**Calculated elastic constant C11, minimum optical phonon frequency and elastic constant C12 of crystals that contain magnesium**

Here are 13 crystals that contain magnesium with their elastic constant C11, minimum optical phonon frequency and elastic constant C12, calculated with PBEsol using VASP 6.6.1. Unlike the other columns, the mean atomic mass needs no calculation. The formula gives it.

```
crystal,mean atomic mass (u),C11 (GPa),min. optical phonon at Γ (cm⁻¹),C12 (GPa)
Mg6TeS5 (P3m1),36,78,28.1,45.31
Mg2Zn2TeS3 (P3m1),50,84,35.6,44.75
Mg3Be2Se4S (I-4m2),44,100,42.2,26.76
MgZn2Te2Se (I-4m2),82,81,46.0,23.72
MgGeSnS3 (P3m1),52,118,53.5,39.83
MgZnSe2 (R-3m),62,124,56.1,51.76
Mg2PCl (R3m),29,74,67.6,44.21
KMg2Ga (F-43m),39,32,85.4,20.39
MgAlAg2 (Heusler),67,112,93.6,84.53
Lu3MgO (Pm-3m),113,150,98.7,48.06
MgZrTlIr (F-43m),128,150,117.7,132.53
Mg2Ni3B (R-3m),39,283,125.8,89.73
MgSiN2 (R3m),20,310,198.1,106.35
```

For MgSiN2 the minimum optical phonon frequency is 198.1 cm⁻¹. No crystal in the table goes above that. For Mg6TeS5 it is 28.1 cm⁻¹, and none goes below. There is a trend here. As the elastic constant C11 goes up, the minimum optical phonon frequency tends to go up too. Expect some exceptions. Not every pair follows the trend. For Mg3Be2Se4S the elastic constant C11 is 100 GPa and the minimum optical phonon frequency is 42.2 cm⁻¹. For KMg2Ga they are 32 GPa and 85.4 cm⁻¹. So Mg3Be2Se4S has the higher elastic constant C11, but its minimum optical phonon frequency is lower. The mean minimum optical phonon frequency is 39.9 cm⁻¹ for the 4 crystals that contain sulfur. It is 98.8 cm⁻¹ for the others in the table.

Calculations of this kind do not tell us whether all of these crystals can be made. Some exist only on paper.